Included here are 9 crystals that contain tellurium, each with its elastic constant C44, volume per atom and elastic constant C12. The calculations were carried out in UPET 0.3.1 at the PET-MAD-S 1.6 level.

| crystal | structure | C44 (GPa) | volume per atom (Å³) | C12 (GPa) |
|---|---|---|---|---|
| MgCdHgTe3 | P3m1 | 7.6 | 34.824 | 30.27 |
| Hg6Te5S | P-4m2 | 19.8 | 33.843 | 22.67 |
| Hg4Te2SeS | P3m1 | 9.9 | 31.672 | 35.48 |
| Mg2Zn3HgTe6 | P3m1 | 13.9 | 31.328 | 27.95 |
| Hg3TeSeS | P3m1 | 10.7 | 30.376 | 33.61 |
| SnPb2TeS2 | P3m1 | 38.3 | 28.663 | 30.93 |
| Sc5GeTe4 | I4/m | 24.9 | 24.665 | 37.63 |
| SrLi4TeC | R3m | 14.9 | 18.053 | 28.56 |
| Li5GaTeN2 | P4/mmm | 15.1 | 15.989 | 13.37 |

Across the set, elastic constant C12 ranges from 13.37 GPa for Li5GaTeN2 to 37.63 GPa for Sc5GeTe4. Sorting by volume per atom does not bring the values of elastic constant C12 into any recognisable order.